This table covers 11 crystals of space group P-6m2 that contain nitrogen. Their volume per atom and density come from LDA calculations run in VASP.

```
crystal      volume per atom (Å³)  density (g/cm³)
Nb3Cr2N5                     9.45            7.958
TiW3N4                       9.73           13.988
TiTa3N4                     10.24           13.108
ZrTiN2                      10.37            6.690
HfWN2                       10.60           15.283
Hf2Nb3N5                    10.82           10.833
Zr3NbN4                     11.23            7.809
ZrGeN2                      12.19            6.532
InAlN2                      12.32            5.722
AlB2PN2                     12.67            2.351
Al4B4As3PN4                 14.66            3.278
```

Where the volume per atom is larger, the density is usually lower. Compare HfWN2 with Nb3Cr2N5: the volume per atom is 10.60 Å³ against 9.45 Å³, while the density is 15.283 g/cm³ against 7.958 g/cm³, so HfWN2 has the higher density despite the larger volume per atom.

HfWN2 is denser than Nb3Cr2N5 despite its larger volume per atom. The reason is atomic mass: the mean for HfWN2 is 97.59 u, against 45.27 u for Nb3Cr2N5. Since density is mean atomic mass over volume per atom, the heavier atoms outweigh the extra volume. Hf2Nb3N5 and ZrTiN2 form a further exception. The volume per atom of Hf2Nb3N5, 10.82 Å³, is larger than the 10.37 Å³ of ZrTiN2, but its density, 10.833 g/cm³, is higher than the 6.690 g/cm³ of ZrTiN2. The higher density of Hf2Nb3N5 comes from heavier atoms. Its mean atomic mass is 70.57 u, compared with 41.78 u for ZrTiN2. This more than compensates for its larger volume per atom, because density is mass over volume per atom. The volume per atom ranges from 9.45 Å³ for Nb3Cr2N5 to 14.66 Å³ for Al4B4As3PN4.